## Results for crystals of space group P-62m: elastic constant C11 and maximum zone-centre phonon frequency without LO shift

For 8 crystals of space group P-62m, the elastic constant C11 and maximum zone-centre phonon frequency without LO shift were calculated with PET-OMat-S, using UPET, and are collected in the table.

| crystal | C11 (GPa) | max. phonon at Γ, no LO shift (cm⁻¹) |
|---|---|---|
| Hf6Ga2Mo | 148.96 | 195.9 |
| GaPt2 | 239.89 | 206.6 |
| K5AgS3 | 32.34 | 245.5 |
| FeMoGe | 251.42 | 324.9 |
| Hf3P2S3 | 231.58 | 396.1 |
| Zr3Ti3SiGe2 | 209.56 | 429.1 |
| Ti3Mo3SiGe2 | 288.48 | 441.3 |
| NbMoSi | 361.27 | 444.0 |

The maximum zone-centre phonon frequency without LO shift ranges from 195.9 cm⁻¹ for Hf6Ga2Mo to 444.0 cm⁻¹ for NbMoSi. Where the elastic constant C11 is higher, the maximum zone-centre phonon frequency without LO shift is usually higher too. One exception is given by GaPt2 and Zr3Ti3SiGe2, with values of elastic constant C11 of 239.89 GPa and 209.56 GPa and values of maximum zone-centre phonon frequency without LO shift of 206.6 cm⁻¹ and 429.1 cm⁻¹. Here the crystal with the higher elastic constant C11, GaPt2, has the lower maximum zone-centre phonon frequency without LO shift. Among the listed crystals, 3 contain silicon. Their mean maximum zone-centre phonon frequency without LO shift is 438.1 cm⁻¹, compared with 273.8 cm⁻¹ for the rest.